The band gaps in this table belong to 9 crystals that contain tungsten and result from calculations with LAK in VASP. All calculations use geometries relaxed beforehand with PBE+D3(BJ). Note the difference in origin: the calculations give the other values, while the formula gives the mean atomic mass.

| crystal | structure | band gap (eV) | mean atomic mass (u) |
|---|---|---|---|
| W2Te3Se | P3m1 | 0.84 | 138 |
| WMoS4 | R3m | 0.98 | 68 |
| WMoS4 | C2/m | 0.98 | 68 |
| WMoTe2S2 | Cm | 0.63 | 100 |
| WMoSe2S2 | P-6m2 | 1.01 | 84 |
| WPCl | P-6m2 | 0.00 | 83 |
| TaWSe4 | Pmmn | 0.00 | 113 |
| W3MoSe8 | P-6m2 | 1.00 | 107 |
| TiW2MoS8 | Pmm2 | 0.00 | 64 |

If you sort by mean atomic mass, the band gaps come out with no clear pattern.